## Crystals of space group Cm compared by maximum zone-centre phonon frequency without LO shift, bulk modulus, transverse speed of sound and density

The values of maximum zone-centre phonon frequency without LO shift, bulk modulus, transverse speed of sound and density in this table are calculated, not measured. They come from PBE runs in the unnamed plane-wave code for 14 crystals of space group Cm. Densities from PBE are usually slightly low. This follows from volumes that are slightly larger than measured. Whether each of these crystals can be made is not shown by the calculations. Some are known only in theory.

| crystal | max. phonon at Γ, no LO shift (cm⁻¹) | bulk modulus (GPa) | transverse speed of sound (km/s) | density (g/cm³) |
|---|---|---|---|---|
| GePb4Te2Se3 | 173 | 31.4 | 1.2 | 7.398 |
| CdPb4Te2Se3 | 136 | 42.5 | 1.3 | 7.760 |
| Cd2Hg3Te3Se2 | 163 | 37.5 | 1.4 | 6.692 |
| Zn3PbTe2SeS | 278 | 36.0 | 1.5 | 5.656 |
| ZnCd2HgSe4 | 194 | 46.4 | 1.7 | 5.920 |
| Li4GeCS6 | 932 | 25.3 | 2.2 | 2.069 |
| YInB2N4 | 1243 | 83.9 | 2.7 | 4.547 |
| YAlIn2N4 | 640 | 128.2 | 3.0 | 5.523 |
| Al6SbAs3P2 | 397 | 67.8 | 3.4 | 3.352 |
| W2MoN3 | 507 | 360.3 | 3.4 | 13.591 |
| Al2AsP | 416 | 74.7 | 3.8 | 2.998 |
| AlGa4InN6 | 667 | 165.9 | 4.1 | 5.725 |
| Al3InO6 | 781 | 158.8 | 4.1 | 4.451 |
| AlGa5N6 | 709 | 176.1 | 4.4 | 5.497 |

In this table, the bulk modulus tends to be higher where the transverse speed of sound is higher. Compare Li4GeCS6 with CdPb4Te2Se3. The transverse speed of sound of Li4GeCS6 is higher, at 2.2 km/s versus 1.3 km/s. Its bulk modulus, at 25.3 GPa versus 42.5 GPa, is lower all the same. W2MoN3 has the highest bulk modulus in the table, at 360.3 GPa. Li4GeCS6 has the lowest, at 25.3 GPa.